Tin vacancies: calculated outward shift of the neighbours, defect formation energy and maximum shift of a host atom

The following table reports the outward shift of the neighbours, defect formation energy and maximum shift of a host atom of 15 tin vacancies. All values were computed at the PBEsol level with Quantum ESPRESSO 7.5.

```
crystal	crystal structure	defect	mean outward shift of neighbours (Å)	defect formation energy (eV)	max. shift of a host atom (Å)
BaSnO3	cubic perovskite	Sn vacancy, cell of 39 atoms	0.09	10.607	0.131
MgZnSn2O6	R3	Sn vacancy (site 1 of 2), cell of 39 atoms	0.20	10.219	0.277
SnPbO3	cubic perovskite	Sn vacancy, cell of 39 atoms	0.03	9.830	0.442
Ge3Sn3N8	Pm	Sn vacancy (site 1 of 3), cell of 27 atoms	0.05	8.327	0.361
Si2GeSn3N8	C2	Sn vacancy (site 2 of 2), cell of 27 atoms	0.00	7.970	0.289
SiSnC2	P-4m2	Sn vacancy, cell of 31 atoms	0.02	5.308	0.210
Zr3Sn	Pm-3n	Sn vacancy, cell of 31 atoms	0.00	2.684	0.012
SiGe6Sn5	P3m1	Sn vacancy (site 1 of 5), cell of 35 atoms	-0.58	2.197	0.597
Si3Ge4Sn	R3m	Sn vacancy, cell of 31 atoms	-0.47	1.622	0.631
Mg2Sn	antifluorite	Sn vacancy, cell of 23 atoms	-0.10	1.540	0.103
SnAs	rock salt	Sn vacancy, cell of 31 atoms	0.05	1.343	0.054
Ge2Sn3	R3m	Sn vacancy (site 2 of 6), cell of 29 atoms	-0.63	1.067	0.671
TaSnS2	P6_3/mmc	Sn vacancy, cell of 31 atoms	-0.05	0.968	0.047
Ge3Sn	Cm	Sn vacancy (next to 1 Ge and 3 Sn), cell of 23 atoms	-0.50	0.894	0.644
Sn	I4/mmm	Sn vacancy, cell of 31 atoms	-0.03	0.328	0.266
```

- There is a tendency for the outward shift of the neighbours to increase along with the defect formation energy: crystals with a higher defect formation energy mostly have a larger outward shift of the neighbours.
- One departure from the trend involves the Sn vacancy in SiGe6Sn5 and the Sn vacancy in Sn: the Sn vacancy in SiGe6Sn5 has the higher defect formation energy of the two (2.197 eV versus 0.328 eV) but the smaller outward shift of the neighbours (-0.58 Å versus -0.03 Å).
- The mean defect formation energy is 10.219 eV for the 3 crystals that contain oxygen and 2.854 eV for the rest of the set.
- The highest defect formation energy in the table is that of the Sn vacancy in BaSnO3, at 10.607 eV, whereas the Sn vacancy in Sn, at 0.328 eV, has the lowest.

All defects are neutral, and their energies refer to the exchange of atoms with the pure elements.